## Films with (11-20) faces: computed electron affinity and surface energy

Each row is one of 10 films with (11-20) faces. The columns hold the electron affinity and surface energy. We calculated them in CP2K with rev-vdW-DF2.

\begin{tabular}{lrrrr}
\hline
crystal & crystal structure & film & electron affinity (eV) & surface energy (J/m²) \\
\hline
CdHgS2(11-20) & P3m1 & 6.2 Å & 4.59 & 0.400 \\
PdTeSe(11-20) & P3m1 & 3.9 Å & 4.35 & 0.657 \\
Al2CS(11-20) & R-3m & 6.4 Å & 4.26 & 1.669 \\
InBSbN(11-20) & P3m1 & 7.2 Å & 4.26 & 0.369 \\
CdZnS2(11-20) & P3m1 & 5.9 Å & 4.15 & 0.485 \\
GeSnTeSe(11-20) & R3m & 4.2 Å & 3.88 & 0.341 \\
ZnCdTe2(11-20) & P3m1 & 8.8 Å & 3.71 & 0.272 \\
Pb2SeS(11-20) & R-3m & 8.6 Å & 3.47 & 0.431 \\
AlGaAsN(11-20) & P3m1 & 3.6 Å & 3.29 & 0.273 \\
LaYO3(11-20) & P3m1 & 3.8 Å & 1.89 & 1.177 \\
\hline
\end{tabular}

The largest electron affinity belongs to CdHgS2(11-20) (4.59 eV). The smallest electron affinity belongs to LaYO3(11-20) (1.89 eV). The electron affinity and the surface energy do not follow each other in any clear way in this set.